Using VASP 6.6.1 at the LDA level, we obtained the change in volume per atom, distance to the site's neighbours and density of states near the Fermi level of 11 point defects in crystals that contain oxygen, as listed below.

```
crystal	crystal structure	defect	change in volume (%)	mean distance to neighbours (Å)	DOS within 0.4 eV of the Fermi level (states/eV per atom)
Sr2TiRuO6	P4/mmm	La-doped, cell of 40 atoms	0.267	2.6856	0.33
TiMnIn2O6	P-6m2	Sn-doped, cell of 30 atoms	1.818	2.4263	0.23
TiVO4	Pmn2_1	12.5% Cl	8.965	2.4123	0.41
Ba2TaFeO6	P4/mmm	8.33% H	-0.400	2.0850	0.22
VO2	rutile	12.5% W	2.370	1.9266	0.67
Ir3RuO8	C2/m	6.25% N	0.030	1.9205	0.44
IrO2	Pa-3	25% Al	-3.583	1.9170	0.54
IrRu3O8	P2/m	12.5% N	0.276	1.9042	0.57
CoPdO2	R-3m	14.3% Fe	0.210	1.8764	0.41
ZnCuO2	P-4m2	25% Ga, +1% biaxial strain in the (001) plane	0.721	1.8582	0.52
CuO	wurtzite	5.56% Ga	0.758	1.8511	0.95
```

There is a clear tendency for the distance to the site's neighbours to be smaller in crystals whose density of states near the Fermi level is higher. Exceptions do occur. VO2 with 12.5% W has a higher density of states near the Fermi level than CoPdO2 with 14.3% Fe (0.67 states/eV per atom against 0.41 states/eV per atom), yet its distance to the site's neighbours is larger (1.9266 Å against 1.8764 Å). CuO with 5.56% Ga shows the highest density of states near the Fermi level in the set, 0.95 states/eV per atom, and Ba2TaFeO6 with 8.33% H the lowest, 0.22 states/eV per atom.